# Crystals that contain barium: minimum optical phonon frequency, effective electron mass, mean nearest-neighbour distance and minimum direct gap

The table lists the minimum optical phonon frequency, effective electron mass, mean nearest-neighbour distance and minimum direct gap of 11 crystals that contain barium, all calculated with PBEsol in the unnamed code.

```
crystal     structure  min. optical phonon at Γ (cm⁻¹)  electron mass (mₑ)  mean nearest-neighbour distance (Å)  minimum direct gap (eV)
BaMgTi2O6         R3m                             −171                1.47                                1.957                      2.6
Ba2Cu2O3         C2/m                               52                0.87                                1.980                      2.0
BaCaTi2O6       Fm-3m                             −144                0.55                                2.117                      1.8
Ba2ZrTiO6        P4mm                               87                0.61                                2.130                      2.5
Ba2TaAlO6       Fm-3m                              135                0.84                                2.138                      3.7
BaSrHf2O6         R3m                             −136                0.47                                2.219                      3.7
Ba3Hf2SnO9     P4/mmm                               69                0.44                                2.238                      2.9
Ba3Zr2HfO9      P-3m1                               83                0.48                                2.257                      3.4
BaPIO2           Cmcm                             −205                1.05                                2.320                      2.0
BaNa2SiSe4      I-42m                               56                0.43                                2.546                      2.2
Ba3SrTe4        Pm-3m                               40                0.35                                3.434                      1.5
```

Crystals with a larger mean nearest-neighbour distance tend to have a smaller effective electron mass, though not in every case. The trend fails for BaPIO2 and BaCaTi2O6. BaPIO2 leads in mean nearest-neighbour distance, 2.320 Å to 2.117 Å, and yet its effective electron mass of 1.05 mₑ is larger than the 0.55 mₑ of BaCaTi2O6. BaMgTi2O6 and Ba2Cu2O3 match in mean nearest-neighbour distance, 1.957 Å to 1.980 Å, yet differ clearly in effective electron mass, 1.47 mₑ to 0.87 mₑ. Looking at mean nearest-neighbour distance, the range runs from 1.957 Å for BaMgTi2O6 up to 3.434 Å for Ba3SrTe4. A minus sign on a phonon frequency here marks an imaginary frequency. If one shows up, this form of the structure is not stable.